# Survey of maximum zone-centre phonon frequency without LO shift, volume per atom and formation energy in crystals of space group P3m1 that contain selenium

For this screening we calculated the maximum zone-centre phonon frequency without LO shift, volume per atom and formation energy of 9 crystals of space group P3m1 that contain selenium using rVV10 as implemented in the unnamed code, and the results are collected in the table. Unlike the other columns, the mean atomic mass is taken straight from the formula.

| crystal | mean atomic mass (u) | max. phonon at Γ, no LO shift (cm⁻¹) | volume per atom (Å³) | formation energy (eV/atom) |
|---|---|---|---|---|
| GeSnSeS3 | 61 | 332.89 | 22.846 | -0.322 |
| GeBi2Sb2Se7 | 107 | 187.00 | 28.144 | -0.309 |
| TaW3Se2S6 | 90 | 402.39 | 19.621 | -0.832 |
| W4Te7Se | 142 | 255.47 | 25.920 | -0.021 |
| ZrTiSe2S2 | 60 | 320.87 | 22.877 | -1.365 |
| Ga4TeSeS2 | 69 | 302.66 | 25.410 | -0.548 |
| GeBi3SbSe7 | 115 | 183.77 | 28.515 | -0.334 |
| TiSnSeS3 | 57 | 343.16 | 22.658 | -0.861 |
| Pt2TeSeS2 | 110 | 264.56 | 21.814 | 0.042 |

Sorting the table by mean atomic mass shows that the formation energy mostly increases along with it, in the sense that a higher mean atomic mass tends to go with a higher formation energy. Not every crystal fits, though. TaW3Se2S6 has a mean atomic mass of 90 u against 61 u for GeSnSeS3, but its formation energy, at -0.832 eV/atom, is lower than the -0.322 eV/atom of GeSnSeS3. The formation energy spans from -1.365 eV/atom for ZrTiSe2S2 up to 0.042 eV/atom for Pt2TeSeS2.

Keep in mind that these calculations say nothing about whether every crystal here can be made. Some are known only on paper.